We consider 9 crystals that contain iron. Their net spin moment per atom and volume per atom, given in the table, are results of revTPSS calculations carried out in VASP 6.6.1.

| crystal | structure | net moment per atom (μB) | volume per atom (Å³) |
|---|---|---|---|
| Fe3Sn | Cu3Au type | 1.8 | 13.321 |
| MnFeNiPt | P4mm | 1.9 | 12.623 |
| FeNi2O4 | spinel | 0.3 | 9.860 |
| Ga2FeO4 | spinel | 0.6 | 10.694 |
| Fe3Si | Cu3Au type | 1.6 | 11.030 |
| Cr2FeO4 | spinel | 0.3 | 10.470 |
| Fe3Ge | Cu3Au type | 1.6 | 11.527 |
| FePd | CsCl type | 1.7 | 13.616 |
| Fe3PdN | Pm-3m | 1.7 | 11.152 |

A general tendency may be observed here: the larger the volume per atom, the larger, as a rule, the net spin moment per atom. One exception is FePd. Its volume per atom of 13.616 Å³ exceeds the 12.623 Å³ of MnFeNiPt, while its net spin moment per atom, at 1.7 μB, is smaller than that of MnFeNiPt, at 1.9 μB. The 3 crystals that contain oxygen have a mean net spin moment per atom of 0.4 μB, the others one of 1.7 μB.